# Crystals of space group Fm-3m that contain tin: mean nearest-neighbour distance and band gap

The following table gives mean nearest-neighbour distance and band gap for 12 crystals of space group Fm-3m that contain tin. Each value is a calculated one. The method is PBEsol, and the program is SIESTA 5.4.2.

```
crystal    mean nearest-neighbour distance (Å)  band gap (eV)
Sr2TiSnO6                                 2.12           3.14
Ba2TiSnO6                                 2.16           2.67
SnF3                                      2.06           2.54
TiSnPb2O6                                 2.14           2.46
Rb2SnBr6                                  2.89           0.88
Cu3Sn                                     2.63           0.00
Ba2NbSnO6                                 2.21           0.00
Pt7Sn                                     2.81           0.00
Au7Sn                                     2.93           0.00
Au3Sn                                     2.91           0.00
Pd3Sn                                     2.74           0.00
SnPb3                                     3.39           0.00
```

Crystals with a larger mean nearest-neighbour distance mostly have a smaller band gap. Rb2SnBr6 and Ba2NbSnO6 go against this trend. Rb2SnBr6 has the larger mean nearest-neighbour distance of the two, 2.89 Å against 2.21 Å. Yet its band gap is larger: 0.88 eV against 0.00 eV. SnPb3 has the largest mean nearest-neighbour distance in the table, 3.39 Å. SnF3 has the smallest, 2.06 Å.